### Crystals of three elements: mean nearest-neighbour distance, density and formation energy

The following 14 crystals of three elements were calculated with PBE in VASP 6.6.1, and the table reports their mean nearest-neighbour distance, density and formation energy.

| crystal | mean nearest-neighbour distance (Å) | density (g/cm³) | formation energy (eV/atom) |
|---|---|---|---|
| Al6As5P (P31m) | 2.4421 | 3.405 | -0.5051 |
| GaInS2 (I222) | 2.5645 | 4.284 | -0.4466 |
| Al6CoRh (P-6m2) | 2.4744 | 4.534 | -0.5103 |
| Ti4CN (Cmmm) | 2.0953 | 4.701 | -1.0169 |
| In8SbP7 (Cm) | 2.5918 | 4.730 | -0.1961 |
| Zn3Cd2O5 (R3m) | 2.0330 | 5.887 | -1.2148 |
| Ge2PbSe3 (P-3m1) | 2.8904 | 6.519 | -0.3102 |
| Ge2SnPb2 (R3m) | 2.7451 | 6.625 | 0.2152 |
| GePb2C (P-4m2) | 2.4958 | 7.945 | 0.9866 |
| Co3Bi2Te2 (C2/m) | 2.5177 | 8.764 | -0.0234 |
| Lu3TaO7 (Cmmm) | 2.0780 | 9.502 | -3.4004 |
| ZrHgN2 (R-3m) | 2.3251 | 9.627 | -0.2904 |
| Cr2CoPb (Heusler) | 2.7430 | 9.671 | 0.6563 |
| Ir3WO8 (Cmmm) | 1.9782 | 10.982 | -1.0882 |

The formation energies range from -3.4004 eV/atom for Lu3TaO7 to 0.9866 eV/atom for GePb2C. There is a general tendency for the mean nearest-neighbour distance to increase along with the formation energy, with some departures from it. GePb2C and Ge2PbSe3 run counter to this tendency. GePb2C has the higher formation energy of the two, 0.9866 eV/atom against -0.3102 eV/atom, but a smaller mean nearest-neighbour distance, 2.4958 Å against 2.8904 Å.

Volumes calculated with PBE are usually slightly larger than measured, which makes the densities slightly too low.